Table of band gap and effective electron mass for crystals of space group Amm2 that contain oxygen

Using CP2K 2026.2 with PBE, band gap and effective electron mass were calculated for 17 crystals of space group Amm2 that contain oxygen. The table gives the results. All calculations start from structures relaxed with PBEsol.

```
crystal,band gap (eV),electron mass (mₑ)
MgZrHfO5,4.57,1.855
Zr3HfO8,4.12,0.827
KHf2BiO6,3.60,1.090
Ba2HfTiO6,2.75,2.317
Ta3NbO10,2.73,0.877
Sr2NbSbO6,2.67,1.801
KTi2BiO6,2.45,1.378
Rb3KHg2O4,2.18,0.784
K3TaNbSbO9,2.15,0.455
SrCa2Ti3O9,2.10,0.663
Y3BiSeSO4,2.08,0.967
NaLaTi2O6,1.92,0.593
Y3BiSe2O4,1.79,0.917
NbGe2SbO6,1.69,0.450
NbSn2SbO6,1.21,0.396
KSn2BiO6,1.16,0.314
TaSb2PO10,1.11,0.490
```

The effective electron mass mostly follows the band gap: the larger the one, the larger the other, with some exceptions. Zr3HfO8 and KTi2BiO6 go against this: Zr3HfO8 has the larger band gap (4.12 eV against 2.45 eV), yet its effective electron mass is smaller, 0.827 mₑ against 1.378 mₑ. Mean band gap: 3.76 eV for the 4 crystals that contain hafnium, 1.94 eV for all others. At 4.57 eV, the band gap of MgZrHfO5 is the largest in the set, while TaSb2PO10 sits at the bottom with 1.11 eV. For Ba2HfTiO6 the band gap is 2.75 eV and for Ta3NbO10 it is 2.73 eV, nearly equal. The effective electron mass, however, is 2.317 mₑ for Ba2HfTiO6 and 0.877 mₑ for Ta3NbO10. Band gaps calculated with PBE are usually smaller than measured ones. Not all of these crystals are known to be makeable. The calculations do not tell, and some exist only on paper.